**Computed density and mean nearest-neighbour distance for crystals that contain germanium**

Calculations with r2SCAN in GPAW 26.7.0 gave the density and mean nearest-neighbour distance of 7 crystals that contain germanium, which are collected in the table below. No calculation was needed for the mean atomic mass, which was derived from the formula of each crystal.

```json
[
  {"crystal": "GePbTeSe", "structure": "P4/mmm", "density (g/cm³)": 7.002, "mean atomic mass (u)": 121.6, "mean nearest-neighbour distance (Å)": 3.020},
  {"crystal": "ZnCdGe2As4", "structure": "I-4", "density (g/cm³)": 5.425, "mean atomic mass (u)": 77.8, "mean nearest-neighbour distance (Å)": 2.467},
  {"crystal": "Ga2GeSe", "structure": "I-42d", "density (g/cm³)": 5.074, "mean atomic mass (u)": 72.8, "mean nearest-neighbour distance (Å)": 2.458},
  {"crystal": "ZrHfTi2Si6Ge2", "structure": "C2", "density (g/cm³)": 6.004, "mean atomic mass (u)": 56.6, "mean nearest-neighbour distance (Å)": 2.611},
  {"crystal": "Si3GeSnC3", "structure": "P3m1", "density (g/cm³)": 4.576, "mean atomic mass (u)": 39.0, "mean nearest-neighbour distance (Å)": 1.995},
  {"crystal": "MgGe2B2", "structure": "Pnnm", "density (g/cm³)": 4.080, "mean atomic mass (u)": 38.2, "mean nearest-neighbour distance (Å)": 2.117},
  {"crystal": "GeO2", "structure": "I-42d", "density (g/cm³)": 3.642, "mean atomic mass (u)": 34.9, "mean nearest-neighbour distance (Å)": 1.756}
]
```

- Of the crystals in the table, GePbTeSe had the highest density, at 7.002 g/cm³, and GeO2 the lowest, at 3.642 g/cm³.
- The mean nearest-neighbour distance and the density generally rose together: a larger mean nearest-neighbour distance mostly went with a higher density.
- One exception was MgGe2B2, whose mean nearest-neighbour distance of 2.117 Å was larger than the 1.995 Å of Si3GeSnC3, while its density, 4.080 g/cm³, was lower than that of Si3GeSnC3, 4.576 g/cm³.